Calculations with DD-RSH-CAM in VASP give the band gaps shown here. The set holds 11 crystals that contain tin. The structures were relaxed beforehand with r2SCAN, a different method. Mean atomic mass needs no calculation. The formula alone gives it.

| crystal | band gap (eV) | mean atomic mass (u) |
|---|---|---|
| HfSnO4 (Pnc2) | 6.126 | 60 |
| HfSnO4 (Cmmm) | 5.334 | 60 |
| SnO2 (Pbcn) | 4.460 | 50 |
| SnO2 (Pa-3) | 3.572 | 50 |
| ZrSnO4 (Cmmm) | 5.034 | 46 |
| Si2GeSn3N8 (Cm) | 2.723 | 43 |
| Ge3SnO8 (Pmmm) | 4.708 | 39 |
| TiSnO4 (Cmmm) | 4.418 | 38 |
| Li2SnN2 (P-3m1) | 3.443 | 32 |
| Si5SnN8 (Pm) | 5.535 | 27 |
| Li8GeSnO8 (Amm2) | 7.129 | 21 |

At the top of the range is Li8GeSnO8, with the largest band gap: 7.129 eV. At the bottom is Si2GeSn3N8, with 2.723 eV. No clear link between mean atomic mass and band gap appears here. Consider the series TiSnO4 4.418 eV, ZrSnO4 5.034 eV, HfSnO4 (Cmmm) 5.334 eV. One element moves down a group, and the band gap increases each time.